For this exercise, the change in volume per atom and distance to the site's neighbours of 18 point defects in crystals that contain osmium were calculated with MACE-MPA-0, using MACE, and collected in the table below.

| crystal | crystal structure | defect | change in volume (%) | mean distance to neighbours (Å) |
|---|---|---|---|---|
| Ba2LiOsO6 | Fm-3m | 16.7% S | 15.4 | 2.3984 |
| OsO2 | P4_2/mnm | P-doped, cell of 24 atoms | 4.9 | 2.1006 |
| Ba2CaOsO6 | Fm-3m | 8.33% N | 1.4 | 1.7262 |
| CeOs4P12 | Im-3 | Ge-doped, cell of 34 atoms | 1.0 | 2.4449 |
| ZrOsP | P-62m | As-doped, cell of 27 atoms | 0.9 | 2.6242 |
| OsSe2 | Pa-3 | Br-doped, cell of 24 atoms | 0.8 | 2.5967 |
| ScOs2 | P6_3/mmc | 25% Zr | 0.3 | 3.0985 |
| OsS2 | Pa-3 | Cl-doped, cell of 48 atoms | 0.3 | 2.4404 |
| Al13Os4 | C2/m | 3.85% Ga | 0.1 | 2.7502 |
| TaAlOs2 | Heusler | Ga-doped, cell of 32 atoms | 0.1 | 2.6959 |
| YOs2 | P6_3/mmc | Gd-doped, cell of 36 atoms | 0.0 | 3.1790 |
| Os | hcp | Ru-doped, cell of 36 atoms | 0.0 | 2.7218 |
| ZrOs | CsCl type | 6.25% Co | −0.3 | 2.8285 |
| OsAs2 | Pnnm | Co-doped, +0.5% biaxial strain in the (010) plane, cell of 24 atoms | −0.5 | 2.4148 |
| HfOs2 | P6_3/mmc | Ta-doped, cell of 36 atoms | −0.5 | 3.0672 |
| Ba2AlOsO6 | Fm-3m | K-doped, cell of 30 atoms | −1.2 | 2.8192 |
| OsSb2 | Pnnm | Si-doped, cell of 24 atoms | −1.5 | 2.7885 |
| CsOs2O6 | Fd-3m | Sr-doped, cell of 36 atoms | −1.8 | 2.9243 |

As a rule, though not without exceptions, the crystals with the larger distance to the site's neighbours were those with the smaller change in volume per atom. One exception was ScOs2 with 25% Zr. Its distance to the site's neighbours of 3.0985 Å was larger than the 2.4148 Å of Co-doped OsAs2, but its change in volume per atom of 0.3 % was larger than the −0.5 % of Co-doped OsAs2. We also recorded an exception for Gd-doped YOs2 against Si-doped OsSb2. With distance to the site's neighbours values of 3.1790 Å and 2.7885 Å, Gd-doped YOs2 was the one with the larger distance to the site's neighbours, but its change in volume per atom (0.0 %) was larger than that of Si-doped OsSb2 (−1.5 %). Although their distances to the site's neighbours were close (2.3984 Å for Ba2LiOsO6 with 16.7% S, 2.4404 Å for Cl-doped OsS2), the changes in volume per atom differed clearly: 15.4 % against 0.3 %.